Calculated density of states near the Fermi level and Young's modulus for crystals that contain oxygen

I ran r2SCAN calculations in the unnamed code for 10 crystals that contain oxygen. The table gives their density of states near the Fermi level and Young's modulus.

| crystal | structure | DOS within 0.2 eV of the Fermi level (states/eV per atom) | Young's modulus (GPa) |
|---|---|---|---|
| CaNbO3 | cubic perovskite | 0.2 | 187.53 |
| VO2 | fluorite | 0.6 | 263.65 |
| IrO2 | rutile | 0.5 | 288.77 |
| LaWO4 | Cmmm | 0.4 | 140.64 |
| BaLaTi2O6 | Fm-3m | 0.3 | 270.93 |
| SrNbO3 | cubic perovskite | 0.2 | 233.03 |
| Sr2MgBiO6 | Fm-3m | 0.6 | 149.28 |
| IrO2 | I4_1/amd | 0.6 | 217.51 |
| AlGaO3 | cubic perovskite | 0.4 | 200.98 |
| Ba2TiRuO6 | P4/mmm | 0.1 | 272.86 |

There is no clear link between Young's modulus and density of states near the Fermi level among these crystals. IrO2 (rutile) has the highest Young's modulus in the table, at 288.77 GPa. LaWO4 has the lowest, at 140.64 GPa.